# Results for crystals that contain magnesium: effective electron mass and minimum direct gap

For 9 crystals that contain magnesium we calculated the effective electron mass and minimum direct gap with PBE in GPAW with local orbitals, and the results are in the table below. Before these calculations, all structures were relaxed with PBEsol.

| crystal | structure | electron mass (mₑ) | minimum direct gap (eV) |
|---|---|---|---|
| CaMgC2O6 | R-3 | 1.77 | 5.5 |
| Mg2ZnCdS4 | Pm | 0.20 | 2.1 |
| Mg3Zn2CdS6 | P3m1 | 0.20 | 2.0 |
| Mg4TeSe3 | Cm | 0.19 | 2.0 |
| MgZnSe2 | P3m1 | 0.14 | 1.7 |
| Mg3Zn2CdSe6 | P3m1 | 0.13 | 1.3 |
| Mg3Zn2CdTe6 | P3m1 | 0.12 | 1.2 |
| MgZn5O6 | Cm | 0.19 | 1.1 |
| MgAg2SnS4 | I-4 | 0.15 | 0.8 |

CaMgC2O6 comes out with the largest effective electron mass, at 1.77 mₑ, while Mg3Zn2CdTe6 has the smallest effective electron mass, at 0.12 mₑ. There is a rough trend that the effective electron mass is larger where the minimum direct gap is larger. MgZnSe2 and MgZn5O6 do not follow this. The minimum direct gap of MgZnSe2 is larger (1.7 eV versus 1.1 eV), but its effective electron mass of 0.14 mₑ is smaller than the 0.19 mₑ of MgZn5O6. The 6 crystals that contain zinc have a mean effective electron mass of 0.16 mₑ, the others one of 0.70 mₑ. Replacing one element by the next one down its group lowers the effective electron mass each time (Mg3Zn2CdS6 0.20 mₑ, Mg3Zn2CdSe6 0.13 mₑ, Mg3Zn2CdTe6 0.12 mₑ).